**Results for point defects in crystals that contain carbon: density of states near the Fermi level, distance to the site's neighbours and change in volume per atom**

Below are 15 point defects in crystals that contain carbon with their density of states near the Fermi level, distance to the site's neighbours and change in volume per atom, each calculated with PBE using GPAW.

```
crystal    crystal structure                                        defect  DOS within 0.4 eV of the Fermi level (states/eV per atom)  mean distance to neighbours (Å)  change in volume (%)
Ti2GaC              P6_3/mmc                                      12.5% Pb                                                       0.37                             3.01                 1.575
Ti2AlW2C3               P3m1                                      16.7% Ge                                                       0.31                             2.95                −0.267
Ta3AlC2             P6_3/mmc                                        25% Fe                                                       0.32                             2.88                −1.074
Si6GeC                  P3m1                    In-doped, cell of 32 atoms                                                       0.14                             2.51                 1.220
TaC                  WC type                    Se-doped, cell of 36 atoms                                                       0.62                             2.50                 3.170
Si4GeC3                   Cm                                      16.7% As                                                       0.12                             2.41                 8.571
Nb2C               CdI2 type                                       16.7% S                                                       0.48                             2.35                 3.708
Hf3Nb3C5                  Cm                                         20% B                                                       0.34                             2.31                 1.638
ZrTaAlC                P-6m2                                        25% Hf                                                       0.34                             2.26                −0.436
HfTa2C3                P-3m1                     W-doped, cell of 24 atoms                                                       0.30                             2.25                −1.620
BAsC2                   Pmm2  25% O, +1% biaxial strain in the (100) plane                                                       0.00                             2.21                11.860
Ta5VC6                 P-3m1                                         20% W                                                       0.40                             2.20                −1.208
WSiC2                    R3m                                       12.5% P                                                       0.44                             2.19                 5.818
Si2GeC                   R3m                                       14.3% P                                                       0.17                             2.06                −0.534
Si2GeSnC2              I-4m2                    As-doped, cell of 30 atoms                                                       0.13                             2.02                −1.728
```

We see no clear trend linking the distance to the site's neighbours to the change in volume per atom in this set. The distance to the site's neighbours of BAsC2 with 25% O (2.21 Å) is close to that of WSiC2 with 12.5% P (2.19 Å), yet their change in volume per atom differs clearly, at 11.860 % and 5.818 %. In this table, BAsC2 with 25% O has the largest change in volume per atom, at 11.860 %, and As-doped Si2GeSnC2 the smallest, at −1.728 %.